How crystals that contain boron compare: formation energy, volume per atom and band gap

Below are calculated formation energy, volume per atom and band gap for 18 crystals that contain boron. The calculations used r2SCAN+D3(BJ)-ATM and ran in the unnamed code.

| crystal | formation energy (eV/atom) | volume per atom (Å³) | band gap (eV) |
|---|---|---|---|
| ScBN2 (R-3m) | -0.401 | 8.3 | 0.518 |
| Ru2B3 (P6_3/mmc) | -0.358 | 9.3 | 0.000 |
| NaMgBO3 (C2/c) | -2.650 | 9.8 | 4.689 |
| Sc3B5N8 (P3m1) | -0.506 | 10.1 | 0.000 |
| Al3B5N8 (P3m1) | -0.628 | 10.2 | 0.000 |
| Sc3Al3Ga5BN12 (P31m) | -1.144 | 11.3 | 2.757 |
| AlBPN (P3m1) | -0.894 | 11.4 | 1.569 |
| In3B5N8 (P3m1) | 0.122 | 11.4 | 0.000 |
| BP (R-3m) | -0.394 | 11.6 | 0.996 |
| GaBPN (P3m1) | -0.527 | 11.7 | 0.761 |
| Sc3Al3Ga2In3BN12 (P3) | -0.984 | 12.2 | 1.649 |
| Sc3Al3GaIn4BN12 (P3) | -0.949 | 12.5 | 1.701 |
| LaDyRu6B3C (P-6m2) | -0.366 | 13.0 | 0.000 |
| In5BN6 (P31m) | -0.162 | 13.4 | 0.445 |
| SrB2 (P6/mmm) | 0.092 | 13.8 | 0.000 |
| AlBPN (P-6m2) | -0.574 | 14.9 | 0.560 |
| CuBSe2 (I-42d) | -0.188 | 16.7 | 1.693 |
| Al3InBAs5 (R3m) | -0.284 | 21.9 | 0.000 |

In most cases, the crystal with the higher formation energy has the smaller band gap. The tendency does not hold for CuBSe2 and Al3B5N8. With -0.188 eV/atom against -0.628 eV/atom, CuBSe2 has the higher formation energy, but with 1.693 eV against 0.000 eV, its band gap is larger.